The following table reports calculated mean nearest-neighbour distance and formation energy for 17 crystals of space group P4/mmm, obtained with PBEsol in Quantum ESPRESSO 7.5.

| crystal | mean nearest-neighbour distance (Å) | formation energy (eV/atom) |
|---|---|---|
| Sr2HfTiO6 | 2.13 | -3.34 |
| K2AlF5 | 2.06 | -3.26 |
| BaTiSO2 | 2.28 | -2.48 |
| ZrHfN2 | 2.26 | -1.96 |
| TiTaN2 | 2.14 | -1.57 |
| MgZr2BrN3 | 2.24 | -1.47 |
| CsAgClF | 2.56 | -1.28 |
| Sc2GaInN4 | 2.23 | -0.96 |
| Al2RhRu | 2.57 | -0.89 |
| Ti2NbRu3 | 2.65 | -0.57 |
| LaPd2Pb | 3.04 | -0.55 |
| CuGePF | 2.21 | -0.54 |
| Cd3SnSe4 | 2.80 | -0.47 |
| AlCu | 2.56 | -0.16 |
| HgRu2Si | 2.58 | -0.15 |
| MnFeNi6 | 2.46 | -0.10 |
| Re5Mo3 | 2.68 | 0.16 |

- Among the crystals considered, Re5Mo3 has the highest formation energy (0.16 eV/atom), whereas Sr2HfTiO6 has the lowest formation energy (-3.34 eV/atom).
- A higher formation energy is, for most of the crystals, accompanied by a larger mean nearest-neighbour distance.
- For CuGePF and CsAgClF the trend is reversed: CuGePF has the higher formation energy of the two (-0.54 eV/atom against -1.28 eV/atom), while its mean nearest-neighbour distance is smaller (2.21 Å against 2.56 Å).
- The same kind of exception also holds for MnFeNi6 and Ti2NbRu3, where the formation energy of MnFeNi6 (-0.10 eV/atom) is higher than that of Ti2NbRu3 (-0.57 eV/atom), although the mean nearest-neighbour distance of MnFeNi6 (2.46 Å) is smaller than the 2.65 Å of Ti2NbRu3.
- For the 4 crystals that contain titanium, we obtain a mean formation energy of -1.99 eV/atom, while the rest average -0.89 eV/atom.